Below are calculated electron affinity, minimum direct gap and ionisation energy for 11 films that contain magnesium. Method: PBE, program: VASP. Before these calculations, the structures had been relaxed with PBEsol.

| crystal | crystal structure | film | electron affinity (eV) | minimum direct gap (eV) | ionisation energy (eV) |
|---|---|---|---|---|---|
| MgZnPI(11-20) | P3m1 | 8.5 Å | 3.913 | 1.7 | 5.557 |
| Mg5Se2S3(010) | Cm | 8.2 Å | 3.256 | 3.0 | 6.283 |
| Mg2ZnCdO4(11-20) | R-3m | 7.7 Å | 4.096 | 0.5 | 4.606 |
| MgZn4S5(100) | I-4 | 17.1 Å | 4.335 | 1.7 | 6.010 |
| Mg2P2O7(110) | C2/m | 10.0 Å | 2.412 | 5.0 | 7.366 |
| MgZnSe2(11-20) | – | 8 Å, Se at the surface | 3.633 | 2.3 | 5.957 |
| MgZn2CdS4(11-20) | P3m1 | 9.8 Å | 3.612 | 2.4 | 5.978 |
| Mg2Si2SeO5(100) | – | 12 Å, Se at the surface | 3.144 | 0.8 | 3.936 |
| MgGeN2(100) | Pna2_1 | 8.2 Å | 3.463 | 1.4 | 4.832 |
| Mg3Cd2O5(010) | Immm | 8.9 Å | 3.362 | 1.7 | 5.017 |
| Mg2Zn2CdS5(11-20) | R3m | 5.9 Å | 3.406 | 2.6 | 6.020 |

Crystals with a larger minimum direct gap mostly have a higher ionisation energy as well, though not in every case. Compare MgZnSe2(11-20) and MgZn4S5(100): MgZnSe2(11-20) has a minimum direct gap of 2.3 eV and MgZn4S5(100) one of 1.7 eV, so MgZnSe2(11-20) has the larger minimum direct gap. Its ionisation energy is lower, though: 5.957 eV for MgZnSe2(11-20), 6.010 eV for MgZn4S5(100). Of all the crystals here, Mg2Si2SeO5(100) has the lowest ionisation energy, 3.936 eV, and Mg2P2O7(110) the highest, 7.366 eV.